## Density and shear modulus across a set of crystals of four elements

In SevenNet 0.13.0, with SevenNet-0, the density and shear modulus were calculated for 18 crystals of four elements, and the table reports the results.

| crystal | structure | density (g/cm³) | shear modulus (GPa) |
|---|---|---|---|
| Zn2SiGeN4 | Pc | 5.359 | 92.29 |
| NiPtRhRu | Pmmm | 13.891 | 74.51 |
| Mg2SiSnN4 | Pc | 4.155 | 72.89 |
| ScAl2RuO6 | R3 | 4.957 | 70.82 |
| TiTaNbO6 | C2/m | 6.526 | 70.22 |
| ScAlIn2O6 | P-6m2 | 5.375 | 62.88 |
| Mg3In2GeO8 | Cm | 4.916 | 52.21 |
| Ti2ZnCdO6 | R3 | 5.361 | 43.92 |
| LaSc2TiO6 | P-3m1 | 4.571 | 37.12 |
| MgZn4CdO6 | Cm | 5.237 | 35.66 |
| SrCaMg2O8 | P-1 | 3.559 | 33.14 |
| AlGaCu2O4 | Pc | 5.021 | 29.24 |
| AlGa5As5P | P3m1 | 4.651 | 28.80 |
| GaAuSn2O6 | R3 | 7.962 | 28.29 |
| CaZnCd2O4 | Pm | 5.109 | 20.82 |
| ZnSnSbAs | I2_12_12_1 | 5.416 | 12.83 |
| LiHg5O3F5 | R3m | 8.464 | 8.13 |
| Zn2PbTe2Se | Cm | 5.827 | 7.92 |

Among these crystals, NiPtRhRu has the highest density, at 13.891 g/cm³, while SrCaMg2O8 has the lowest, at 3.559 g/cm³. The shear modulus gives no clear indication of the density here.